# Debye temperature and minimum optical phonon frequency for crystals of four elements

Each row holds one of 9 crystals of four elements. The columns give the Debye temperature and minimum optical phonon frequency, calculated with PET-OMat-S in UPET 0.3.1.

| crystal | structure | elastic Debye temperature (K) | min. optical phonon at Γ (cm⁻¹) |
|---|---|---|---|
| YSc2AlN4 | Pmmm | 762 | −181 |
| Al2GaInN4 | P-42m | 631 | 153 |
| WMoSi2C4 | P3m1 | 477 | 60 |
| TiTaPb2O6 | Pmm2 | 394 | 13 |
| Ta2WMoP4 | Pm | 392 | 114 |
| Hf6CoNi3Si6 | Cm | 388 | 69 |
| AlBSbP | Pmm2 | 293 | 124 |
| Zr2InCdNi | Cmmm | 293 | 66 |
| ZnSn5Se5S | Pm | 144 | 29 |

These data show no clear dependence of the minimum optical phonon frequency on the Debye temperature.

The phonon frequencies below follow the usual convention for imaginary modes. A negative value marks an imaginary frequency. It means the structure, in this form, is not stable.